For 10 point defects in crystals that contain antimony, this entry gives maximum shift of a host atom, outward shift of the neighbours and defect formation energy as obtained from SevenNet-l3i5+D3(BJ) calculations in SevenNet.

```json
[
  {"crystal": "InSb", "crystal structure": "zinc blende", "defect": "In vacancy, cell of 31 atoms", "max. shift of a host atom (Å)": 0.448, "mean outward shift of neighbours (Å)": -0.448, "defect formation energy (eV)": 0.9},
  {"crystal": "BiSbS3", "crystal structure": "C2", "defect": "S vacancy (next to 1 Bi and 1 Sb), cell of 29 atoms", "max. shift of a host atom (Å)": 1.425, "mean outward shift of neighbours (Å)": -0.802, "defect formation energy (eV)": 1.2},
  {"crystal": "GaInSbAs", "crystal structure": "R3m", "defect": "Sb-on-As antisite, cell of 28 atoms", "max. shift of a host atom (Å)": 0.170, "mean outward shift of neighbours (Å)": 0.127, "defect formation energy (eV)": 0.4},
  {"crystal": "Sb2Te2Se", "crystal structure": "P-1", "defect": "Te vacancy (site 1 of 3), cell of 29 atoms", "max. shift of a host atom (Å)": 0.243, "mean outward shift of neighbours (Å)": -0.059, "defect formation energy (eV)": 1.1},
  {"crystal": "Al2Ga2SbAs3", "crystal structure": "R3m", "defect": "As vacancy (next to 4 Al), cell of 31 atoms", "max. shift of a host atom (Å)": 0.722, "mean outward shift of neighbours (Å)": -0.406, "defect formation energy (eV)": 3.5},
  {"crystal": "Al4GaSb2As3", "crystal structure": "R3m", "defect": "As-on-Al antisite (site 2 of 4), cell of 30 atoms", "max. shift of a host atom (Å)": 0.061, "mean outward shift of neighbours (Å)": 0.051, "defect formation energy (eV)": 1.4},
  {"crystal": "In5Sb3As2", "crystal structure": "R3m", "defect": "In vacancy (site 4 of 5), cell of 29 atoms", "max. shift of a host atom (Å)": 0.430, "mean outward shift of neighbours (Å)": -0.429, "defect formation energy (eV)": 1.1},
  {"crystal": "LiSbTe2", "crystal structure": "P-3m1", "defect": "Sb-on-Te antisite, cell of 36 atoms", "max. shift of a host atom (Å)": 0.100, "mean outward shift of neighbours (Å)": -0.020, "defect formation energy (eV)": 0.8},
  {"crystal": "ScSnSbTe4", "crystal structure": "–", "defect": "Te vacancy (next to 3 Sb), sheet, cell of 27 atoms", "max. shift of a host atom (Å)": 0.290, "mean outward shift of neighbours (Å)": -0.134, "defect formation energy (eV)": 1.1},
  {"crystal": "SbSeI", "crystal structure": "Pnma", "defect": "Se-on-I antisite, cell of 36 atoms", "max. shift of a host atom (Å)": 0.313, "mean outward shift of neighbours (Å)": -0.307, "defect formation energy (eV)": 1.0}
]
```

In most cases, a crystal whose outward shift of the neighbours is larger has a smaller maximum shift of a host atom. Compared with the As-on-Al antisite in Al4GaSb2As3, the Sb-on-As antisite in GaInSbAs has a larger outward shift of the neighbours, 0.127 Å against 0.051 Å. Even so, its maximum shift of a host atom of 0.170 Å is larger than that of the As-on-Al antisite in Al4GaSb2As3, 0.061 Å. Each defect is neutral, and its energy assumes that atoms are exchanged with the pure elements.